## Crystals of space group P1 that contain lead: Young's modulus, lattice parameter b and formation energy

Values of Young's modulus, lattice parameter b and formation energy for 7 crystals of space group P1 that contain lead. They were calculated in UPET with PET-OMat-S. Mean atomic mass comes from the formula alone, not from the calculations.

| crystal | Young's modulus (GPa) | b (Å) | formation energy (eV/atom) | mean atomic mass (u) |
|---|---|---|---|---|
| PtPb3P2 | 42.56 | 6.3284 | -0.01 | 146.4 |
| Ba4Sn3PbS8 | 28.28 | 6.3518 | -1.31 | 85.6 |
| Si3Ge5SnPb | 91.00 | 7.1577 | 0.10 | 77.3 |
| La12Mg2InPb | 35.96 | 7.5838 | -0.16 | 127.3 |
| SiPb11 | 22.92 | 7.8133 | 0.10 | 192.3 |
| SiGe2Pb | 67.10 | 8.4870 | 0.21 | 95.1 |
| Si20Ge2SnPb | 123.71 | 8.8425 | 0.09 | 43.0 |

The Young's modulus of Si20Ge2SnPb is 123.71 GPa, the highest here. The Young's modulus of SiPb11 is 22.92 GPa, the lowest here. Mean atomic mass and Young's modulus tend to move in opposite directions. Where the mean atomic mass is higher, the Young's modulus is mostly lower. Compare PtPb3P2 with Ba4Sn3PbS8. PtPb3P2 has the higher mean atomic mass (146.4 u against 85.6 u), but its Young's modulus is higher (42.56 GPa against 28.28 GPa). Split the table by whether the crystals contain germanium. The 3 that do have a mean Young's modulus of 93.94 GPa. The others average 32.43 GPa.